# Formation energy and density in crystals of four elements

The table below lists the formation energy and density of 7 crystals of four elements, all calculated with PBE in VASP.

```
crystal     structure  formation energy (eV/atom)  density (g/cm³)
Co2PdPtO4        C2/m                       -0.86            9.530
TiCo2MoSi2     Pmn2_1                       -0.69            6.900
TaNb2VO8         Cmmm                       -2.60            6.486
CsNaCd8P6        Pmmm                       -0.12            4.978
Ca8ZnSnO10       R-3m                       -2.57            3.948
BaSrCa4F12       C2/m                       -3.89            3.644
Al4B2P5N           P1                       -0.50            2.641
```

In this set, Co2PdPtO4 stands at the top in density, with 9.530 g/cm³, and Al4B2P5N at the bottom, with 2.641 g/cm³. The formation energy does not follow the density in any evident way here. The mean density is 6.655 g/cm³ among the 3 crystals that contain oxygen and 4.541 g/cm³ among those that do not.